The table lists 7 single layers that contain chlorine with their work function and net spin moment per atom. We calculated these values with PBEsol, using SIESTA.

| crystal | work function (eV) | net moment per atom (μB) |
|---|---|---|
| FeClO | 6.20 | 1.40 |
| FeCl2 | 5.22 | 1.33 |
| CoBrCl | 5.58 | 1.00 |
| CoCl2 | 5.80 | 1.00 |
| VClO | 5.11 | 0.67 |
| VCrCl6 | 5.67 | 0.62 |
| CaCuCl4 | 6.94 | 0.17 |

Knowing the net spin moment per atom of a crystal here does not indicate its work function in any clear way. The work function reaches its maximum of 6.94 eV for CaCuCl4. Its minimum, 5.11 eV, belongs to VClO.